## Point defects in crystals that contain potassium: maximum shift of a host atom and gap between filled and empty levels

For 10 point defects in crystals that contain potassium, maximum shift of a host atom and gap between filled and empty levels were calculated with PBE using VASP and are tabulated below.

| crystal | crystal structure | defect | max. shift of a host atom (Å) | gap between filled and empty levels (eV) |
|---|---|---|---|---|
| CsKBr2 | R-3m | O interstitial, cell of 29 atoms | 0.46 | 2.7 |
| KInP2S7 | C2 | S vacancy (site 2 of 4), cell of 32 atoms | 0.91 | 1.8 |
| K4AgAuSb2 | C2/m | Au-on-Ag antisite, cell of 32 atoms | 0.15 | 1.0 |
| KZnP | P6_3/mmc | Zn interstitial, −1% biaxial strain in the (0001) plane, cell of 25 atoms | 0.51 | 0.6 |
| K4BeAsP | R3m | P-on-Be antisite, cell of 28 atoms | 0.40 | 0.4 |
| KLaTe2 | R-3m | La-on-K antisite, cell of 28 atoms | 0.21 | 0.0 |
| KNiF3 | cubic perovskite | K vacancy, cell of 39 atoms | 0.06 | 0.0 |
| KTaO3 | cubic perovskite | K vacancy, cell of 39 atoms | 0.03 | 0.0 |
| K2HCl | R-3m | K vacancy, cell of 27 atoms | 0.37 | 0.0 |
| KNbO3 | Amm2 | O vacancy (6-fold site), cell of 29 atoms | 0.38 | 0.0 |

A larger maximum shift of a host atom tends to go with a larger gap between filled and empty levels, with some exceptions. The trend does not hold for the O vacancy in KNbO3 and the Au-on-Ag antisite in K4AgAuSb2. The O vacancy in KNbO3 has the larger maximum shift of a host atom, 0.38 Å against 0.15 Å, but its gap between filled and empty levels is smaller, 0.0 eV against 1.0 eV. The maximum shift of a host atom ranges from 0.03 Å for the K vacancy in KTaO3 to 0.91 Å for the S vacancy in KInP2S7. Mean maximum shift of a host atom: 0.61 Å for the 3 crystals that contain phosphorus, 0.24 Å for the rest.